Listed here are 14 crystals that contain scandium with their effective electron masses. The values come from calculations with rSCAN, run in GPAW. Structural relaxation preceded these calculations and was done with PBEsol. Mean atomic masses in the table come directly from the formulas, not from the calculations.

```
crystal,structure,mean atomic mass (u),electron mass (mₑ)
ScGaSb2,P3m1,89.5,0.689
CsRbScTlCl6,F-43m,68.0,1.781
ScGaAs2,P3m1,66.1,0.799
ScHf2TaO8,I-4,59.2,1.765
NaScSe2,R-3m,56.5,0.652
ScInN2,R3m,46.9,0.222
YScN2,P3m1,40.5,0.658
Sc2GaInO6,R3,37.0,0.410
ScGaN2,P3m1,35.7,0.276
ScGaN2,R3m,35.7,0.233
ScAlGa2N4,P-42m,33.4,0.278
Sc2AlN3,P3m1,26.5,1.618
ScAlN2,R3m,25.0,1.897
Sc2H2C,I-4m2,20.8,1.866
```

- The effective electron mass ranges from 0.222 mₑ for ScInN2 to 1.897 mₑ for ScAlN2.
- Across these crystals, mean atomic masses and effective electron masses vary without evident connection.
- Down one group of the periodic table, with only one element changed, the effective electron mass falls at each step: ScAlN2 1.897 mₑ, ScGaN2 (R3m) 0.233 mₑ, ScInN2 0.222 mₑ.
- Among the 6 crystals that contain gallium, the effective electron mass averages 0.448 mₑ. The remaining crystals average 1.307 mₑ.